Worked example: electron affinity, mean nearest-neighbour distance and minimum direct gap of films with (001) faces

Here 10 films with (001) faces are set out with their electron affinity, mean nearest-neighbour distance and minimum direct gap. None of these figures is measured: each was computed with PBEsol in Quantum ESPRESSO.

```
crystal,crystal structure,film,electron affinity (eV),mean nearest-neighbour distance (Å),minimum direct gap (eV)
CaMoO4(001),–,"8 Å, O at the surface",4.10,1.872,3.349
AgReO4(001),I4_1/a,5.7 Å,5.12,1.847,2.072
ScInO3(001),C2/m,6.6 Å,3.82,2.089,2.965
SiO2(001),P4_32_12,8.8 Å,4.41,1.587,3.686
Ca3Mo3Se4O8(001),–,"8 Å, Se at the surface",4.77,1.994,0.970
MgO(001),rock salt,10.5 Å,1.61,2.101,3.662
GaInO3(001),C2/m,17.7 Å,5.90,1.898,0.663
Sr2PdO3(001),–,"13 Å, Sr at the surface",2.59,2.168,0.454
CaMgSi(001),Pnma,8.2 Å,2.48,2.751,0.208
HfTiO4(001),P2/c,10.1 Å,3.80,1.940,2.265
```

Crystals with a larger mean nearest-neighbour distance tend, on the whole, to have a smaller electron affinity. Compare GaInO3(001) with SiO2(001): GaInO3(001) has the larger mean nearest-neighbour distance, 1.898 Å as against 1.587 Å, and yet its electron affinity (5.90 eV) is larger than that of SiO2(001) (4.41 eV).